### Point defects in crystals that contain aluminium: calculated maximum shift of a host atom and outward shift of the neighbours

Using SevenNet at the SevenNet-0 level, we have calculated the maximum shift of a host atom and outward shift of the neighbours of 7 point defects in crystals that contain aluminium. The results are collected in the table below.

| crystal | crystal structure | defect | max. shift of a host atom (Å) | mean outward shift of neighbours (Å) |
|---|---|---|---|---|
| Al3Sb2P | Imm2 | P-on-Sb antisite, cell of 30 atoms | 0.3 | -0.24 |
| Ga3AlAs4 | Amm2 | As-on-Al antisite, cell of 32 atoms | 0.1 | 0.06 |
| AlGaO3 | Cm | Al-on-Ga antisite (6-fold site), cell of 30 atoms | 0.1 | -0.06 |
| Al2O3 | C2/m | O vacancy (site 3 of 3), cell of 29 atoms | 0.3 | -0.03 |
| YScAlN3 | P3m1 | Al-on-Y antisite, cell of 24 atoms | 0.5 | -0.12 |
| Hf3Al4C6 | R-3m | Hf vacancy (site 2 of 2), cell of 51 atoms | 0.1 | 0.09 |
| AlSb | zinc blende | Sb vacancy, cell of 31 atoms | 0.7 | -0.66 |

A larger outward shift of the neighbours is, for the most part, accompanied by a smaller maximum shift of a host atom. One exception is the O vacancy in Al2O3 relative to the Al-on-Ga antisite in AlGaO3. The outward shift of the neighbours is -0.03 Å for the O vacancy in Al2O3 and -0.06 Å for the Al-on-Ga antisite in AlGaO3, but the maximum shift of a host atom of the O vacancy in Al2O3, 0.3 Å, is larger than the 0.1 Å of the Al-on-Ga antisite in AlGaO3. The outward shift of the neighbours is largest for the Hf vacancy in Hf3Al4C6, at 0.09 Å, and smallest for the Sb vacancy in AlSb, at -0.66 Å.